**Crystals of four elements: volume per atom and minimum direct gap**

I calculated the volume per atom and minimum direct gap of 10 crystals of four elements with PBE+D3, using VASP 6.6.1, and put the results in the table below. The average atomic mass is fixed by the formula, so it doesn't depend on the calculations.

| crystal | structure | mean atomic mass (u) | volume per atom (Å³) | minimum direct gap (eV) |
|---|---|---|---|---|
| NaBiBr2F2 | P4mm | 71.6 | 19.82 | 1.66 |
| Zn4Te2SeS | Pmm2 | 78.5 | 24.59 | 0.96 |
| Al3Ga2InAs6 | P31m | 65.4 | 24.01 | 0.74 |
| AlInCu2O4 | P-3m1 | 41.6 | 11.98 | 1.24 |
| AlBPN | P-6m2 | 20.7 | 14.87 | 0.58 |
| AlInAsP | R3m | 61.9 | 24.40 | 0.71 |
| NaBiCl2F2 | P4mm | 56.8 | 17.99 | 2.83 |
| Cs2Sn2Br3Cl3 | P-4m2 | 84.9 | 37.13 | 0.64 |
| Zn3CdTe2S2 | P-4m2 | 78.5 | 25.03 | 0.90 |
| SrPbAsBr | Pmm2 | 112.4 | 42.99 | 1.10 |

Of all the entries, SrPbAsBr comes out with the largest volume per atom (42.99 Å³), while the smallest volume per atom belongs to AlInCu2O4 (11.98 Å³). In general, the volume per atom and the mean atomic mass go up together here. Where the volume per atom is larger, the mean atomic mass tends to be higher too. It doesn't hold for every pair. For AlInAsP I get a volume per atom of 24.40 Å³ and a mean atomic mass of 61.9 u, for NaBiBr2F2 a volume per atom of 19.82 Å³ and a mean atomic mass of 71.6 u, so AlInAsP has the larger volume per atom but its mean atomic mass is lower. The 3 crystals that contain bromine have a mean volume per atom of 33.31 Å³, the others one of 20.41 Å³.